### Calculated change in volume per atom and maximum gap near the Fermi level across point defects in crystals that contain oxygen

VASP was used to compute the change in volume per atom and maximum gap near the Fermi level of 11 point defects in crystals that contain oxygen with LDA. The table collects the results.

```
crystal    crystal structure                                                                defect  change in volume (%)  max. gap near the Fermi level (eV)
LiAsO3                   R-3                                                              12.5% Zn                 2.509                               3.268
Ta2O5                   Cmmm                                                              12.5% Zr                 1.192                               2.307
Ba2CaMoO6               I4/m                                                               8.33% F                 0.793                               2.443
KNbO3                     Pm  Re-doped, +2.25% biaxial strain in the (001) plane, cell of 30 atoms                -0.163                               1.176
BaZrO3      cubic perovskite                                            Li-doped, cell of 35 atoms                -0.458                               3.331
AlGa2InO6                 R3                                            Sn-doped, cell of 40 atoms                 0.792                               2.527
ZrHfTi2O8                 Pm                                                               6.25% N                 1.113                               1.817
LuScO3                  P3m1                                            Pb-doped, cell of 30 atoms                 2.719                               2.286
SiGeO4               P-42_1m                                            Sb-doped, cell of 24 atoms                 5.743                               1.959
PbO                   P6_3mc                                            Sb-doped, cell of 32 atoms                -1.117                               1.198
KScO2                   R-3m                                            Rb-doped, cell of 28 atoms                 1.143                               3.468
```

In this set, the change in volume per atom does not track the maximum gap near the Fermi level. The two seem unrelated. By maximum gap near the Fermi level, LiAsO3 with 12.5% Zn and Li-doped BaZrO3 are almost twins, at 3.268 eV and 3.331 eV. By change in volume per atom they are not. It is 2.509 % for LiAsO3 with 12.5% Zn and -0.458 % for Li-doped BaZrO3.